The table lists the volume per atom, density and band gap of 12 crystals of space group Cm that contain selenium, calculated with PBEsol in VASP 6.6.1. No calculation enters the mean atomic mass, which the formula alone fixes. Calculations with PBEsol usually underestimate band gaps relative to measurement. Calculations of this kind do not show whether all of these crystals can be made. Some exist only on paper.

```
crystal       volume per atom (Å³)  density (g/cm³)  mean atomic mass (u)  band gap (eV)
Zn3Hg3Te4Se2                  29.2             6.95                   122            0.0
TiSeS                         19.8             4.43                    53            0.0
Ge2Sb2Te4Se                   29.1             6.20                   109            0.0
Ti2FeSeS3                     15.1             5.12                    47            0.0
Cu6SeO5                       11.9             6.27                    45            0.0
In3SbTe5Se                    29.6             6.64                   118            0.0
Sn2Sb2Te3Se2                  30.6             6.17                   114            0.0
GeSn3Te2Se2                   27.9             6.25                   105            0.0
NbVWSe8                       29.4             4.93                    87            0.0
Ge3Sn2Se2S3                   22.6             5.22                    71            0.2
Ge4SnTe4Se                    26.2             6.32                   100            0.3
Mg4TeSeS2                     25.8             2.96                    46            1.9
```

Crystals with a higher mean atomic mass mostly have a larger volume per atom as well. Compare Zn3Hg3Te4Se2 with Sn2Sb2Te3Se2: the mean atomic mass is 122 u against 114 u, while the volume per atom is 29.2 Å³ against 30.6 Å³, so Zn3Hg3Te4Se2 has the smaller volume per atom despite the higher mean atomic mass. Of all entries, Sn2Sb2Te3Se2 reaches the largest volume per atom (30.6 Å³) and Cu6SeO5 the smallest (11.9 Å³).